# Results for crystals of space group I-4 that contain sulfur: lattice parameter c and volume per atom

Calculated values of lattice parameter c and volume per atom for 10 crystals of space group I-4 that contain sulfur are given below. All runs used PBE in GPAW 26.7.0.

| crystal | c (Å) | volume per atom (Å³) |
|---|---|---|
| ZnSO4 | 7.576 | 15.9 |
| Cu2HgSiS4 | 10.874 | 20.0 |
| Cu2ZnSnS4 | 10.943 | 20.5 |
| MnCu2SnS4 | 11.038 | 20.8 |
| GaTlCu2S4 | 11.102 | 21.2 |
| MgCu2SnS4 | 11.162 | 21.2 |
| ZnGa2S4 | 10.554 | 21.8 |
| In2CuAgS4 | 11.455 | 23.4 |
| MgAu2SnS4 | 11.536 | 24.2 |
| MgAg2SnS4 | 11.359 | 24.4 |

A larger volume per atom tended to go with a larger lattice parameter c in this table. ZnGa2S4 and MnCu2SnS4 were one exception. Although ZnGa2S4 had the larger volume per atom (21.8 Å³, against 20.8 Å³ for MnCu2SnS4), its lattice parameter c of 10.554 Å was smaller than the 11.038 Å of MnCu2SnS4.